## Crystals with the zinc-blende structure compared by Young's modulus and lattice parameter a

For 16 crystals with the zinc-blende structure we calculated Young's modulus and lattice parameter a with LAK, using VASP, and collected the results in the table.

| crystal | Young's modulus (GPa) | a (Å) |
|---|---|---|
| AlSb | 83.5 | 6.267 |
| InAs | 68.0 | 6.214 |
| HgS | 41.2 | 6.047 |
| SiGe | 154.5 | 5.617 |
| GaAs | 114.5 | 5.757 |
| SiC | 479.0 | 4.367 |
| GaN | 227.6 | 4.552 |
| BAs | 312.0 | 4.830 |
| CdS | 39.3 | 5.973 |
| InP | 92.5 | 5.977 |
| BP | 400.9 | 4.554 |
| SnC | 229.9 | 5.100 |
| SiSn | 105.0 | 6.100 |
| HfC | 138.8 | 5.056 |
| GaP | 136.1 | 5.519 |
| AlP | 140.5 | 5.497 |

No crystal here exceeds the lattice parameter a of AlSb, which is 6.267 Å, and none falls below that of SiC, which is 4.367 Å. Crystals with a higher Young's modulus mostly have a smaller lattice parameter a.

AlSb and CdS go against this. The Young's modulus is 83.5 GPa for AlSb and 39.3 GPa for CdS, while the lattice parameter a is 6.267 Å for AlSb and 5.973 Å for CdS, so AlSb has the larger lattice parameter a despite its higher Young's modulus. Another case that does not fit is SiGe compared with HfC. With 154.5 GPa, SiGe has a higher Young's modulus than HfC with 138.8 GPa, and still the lattice parameter a of SiGe (5.617 Å) is larger than that of HfC (5.056 Å). The lattice parameter a grows steadily along BP 4.554 Å, AlP 5.497 Å, GaP 5.519 Å, InP 5.977 Å, where a single element is replaced by the next one down its group.